## A computational survey of density, volume per atom and density of states near the Fermi level in crystals of space group R-3m

Using VASP at the rSCAN level, we have calculated the density, volume per atom and density of states near the Fermi level of 14 crystals of space group R-3m. The results are collected in the table below. The mean atomic mass listed in the table is obtained from the composition alone and not from the calculations.

```
crystal	mean atomic mass (u)	density (g/cm³)	volume per atom (Å³)	DOS within 0.2 eV of the Fermi level (states/eV per atom)
W3Mo	161.87	17.1	15.688	0.4
In4CoAu	119.20	9.2	21.487	0.6
Hf2CN	95.75	13.3	11.947	0.2
Zr2Hf2NbN5	70.24	10.1	11.540	0.3
Zr2Hf2VN5	66.04	9.8	11.162	0.4
TaCrC2	64.24	10.5	10.168	0.3
In2CN	63.91	8.1	13.169	0.3
HfTiC2	62.59	9.2	11.271	0.1
ReB3	54.66	10.0	9.076	0.3
Nb5C2N3	53.06	8.1	10.929	0.4
Zr2CN	52.12	6.9	12.548	0.3
CrMoC2	42.99	7.4	9.659	0.4
Ti3Nb2N5	39.94	6.7	9.956	0.4
MoB3	32.09	5.8	9.141	0.1
```

Values of the volume per atom range from 9.076 Å³ for ReB3 to 21.487 Å³ for In4CoAu. On the whole, the data show a positive tendency, with a higher mean atomic mass mostly found alongside a larger volume per atom. One exception is Zr2CN relative to TaCrC2. The volume per atom is 12.548 Å³ for Zr2CN and 10.168 Å³ for TaCrC2, but the mean atomic mass of Zr2CN, 52.12 u, is lower than the 64.24 u of TaCrC2.